### Results for crystals that contain nickel: Young's modulus, net spin moment per atom, orbital moment of the most magnetic element and magnetocrystalline anisotropy energy

Below are the Young's modulus, net spin moment per atom, orbital moment of the most magnetic element and magnetocrystalline anisotropy energy of 6 crystals that contain nickel. None of these values is measured: each was calculated with LDA, using the unnamed code.

```
crystal            Young's modulus (GPa)  net moment per atom (μB)  orbital moment of the most magnetic element (μB)  magnetic anisotropy, positive for an easy axis (meV/atom)
CaCoNiSn2 (I-4m2)                     52                      0.12                                              0.06                                                       0.01
MnAlNiAu (Pmmm)                      196                      0.80                                              0.02                                                      -0.08
MnAlNiIr (Pmmm)                      225                      1.04                                              0.03                                                      -0.88
MnAlNiRh (Pmmm)                      200                      1.08                                              0.02                                                      -0.09
MnGaNiRh (Pmmm)                      217                      1.08                                              0.02                                                      -0.11
MnInNiRh (Pmmm)                      194                      1.12                                              0.02                                                      -0.08
```

There is a general tendency for the Young's modulus to fall as the magnetocrystalline anisotropy energy rises: a higher magnetocrystalline anisotropy energy mostly goes with a lower Young's modulus. The Young's modulus does not change in one direction along the series MnAlNiRh 200 GPa, MnGaNiRh 217 GPa, MnInNiRh 194 GPa, even though only one element is replaced down its group.